## Volume per atom and shear modulus in crystals of space group I4/mmm that contain platinum

Values of volume per atom and shear modulus are given for 8 crystals of space group I4/mmm that contain platinum. All were obtained from EAM calculations performed with LAMMPS 22 Jul 2025.

| crystal | volume per atom (Å³) | shear modulus (GPa) |
|---|---|---|
| Al4Pt | 15.779 | 40 |
| Fe2NiPt | 11.781 | 45 |
| Au3Pt5 | 16.642 | 47 |
| Fe4Ni3Pt | 11.436 | 50 |
| FeCo4Pt3 | 12.287 | 53 |
| FeNi4Pt3 | 11.983 | 54 |
| Fe2NiPt5 | 13.355 | 68 |
| Fe2PdPt5 | 13.884 | 77 |

Among the crystals listed, the volume per atom gives no clear indication of the shear modulus. Of the crystals listed, Fe2PdPt5 has the highest shear modulus (77 GPa) and Al4Pt the lowest (40 GPa).